Using VASP at the PBE level, we calculated the distance to the site's neighbours and density of states near the Fermi level of 15 point defects in crystals that contain tungsten. The results are tabulated below.

| crystal | crystal structure | defect | mean distance to neighbours (Å) | DOS within 0.4 eV of the Fermi level (states/eV per atom) |
|---|---|---|---|---|
| W2C | P-31m | P-doped, cell of 27 atoms | 2.3190 | 0.590 |
| CrW2MoN4 | P-3m1 | Mn-doped, cell of 32 atoms | 2.2522 | 0.506 |
| W5Mo | Cmmm | 10% Ta | 2.7845 | 0.461 |
| NbAl10W | P312 | 10% Cd | 2.9084 | 0.459 |
| WMo7N8 | P-6m2 | 4.76% Bi | 2.8803 | 0.410 |
| TaWN2 | Pmc2_1 | 6.25% C | 2.2213 | 0.365 |
| W2MoN3 | Pmn2_1 | 16.7% O | 2.2067 | 0.364 |
| TaWSe4 | – | 25% Sb, sheet | 2.7922 | 0.348 |
| WB | I4_1/amd | 6.25% P | 2.1230 | 0.348 |
| Ti4WC5 | R-3m | 8.33% Nb | 2.1959 | 0.278 |
| TaWSi4 | C2/m | Ti-doped, cell of 36 atoms | 2.6586 | 0.261 |
| WMoSi2Ge2 | P4mm | Mn-doped, cell of 24 atoms | 2.6457 | 0.224 |
| Al10WMo | P312 | In-doped, cell of 36 atoms | 2.8599 | 0.195 |
| WSi2 | I4/mmm | Sb-doped, cell of 27 atoms | 2.7208 | 0.170 |
| ReWO6 | P4/mmm | Nb-doped, cell of 32 atoms | 1.9632 | 0.148 |

Sorting by density of states near the Fermi level does not bring the distance to the site's neighbours into any recognisable order. In terms of distance to the site's neighbours, the extremes are NbAl10W with 10% Cd (2.9084 Å) and Nb-doped ReWO6 (1.9632 Å).